**Table of band gap and effective electron mass for crystals of space group P3m1**

The table below lists band gap and effective electron mass for 8 crystals of space group P3m1, calculated with LDA in SIESTA. Before these calculations, all structures were relaxed with PBE. The mean atomic mass needs no calculation, since it follows from the formula of each crystal.

```
crystal    mean atomic mass (u)  band gap (eV)  electron mass (mₑ)
Al2GaAsP2                 43.43            1.2                0.35
Al2GaN3                   27.62            3.1                0.26
ZrHfSnO6                  53.82            2.3                0.67
TiSiC2                    24.99            1.1                0.89
YAl5N6                    25.65            2.5                0.94
KLiS2                     27.54            1.0                0.46
Y2GaN3                    48.26            0.5                0.20
ScAlGaN3                  30.61            2.6                0.29
```

The largest band gap in the table belongs to Al2GaN3 (3.1 eV), the smallest to Y2GaN3 (0.5 eV). Across these crystals, the mean atomic mass does not follow the band gap in any obvious way. The mean band gap is 2.4 eV for the 4 crystals that contain aluminium and 1.2 eV for the rest.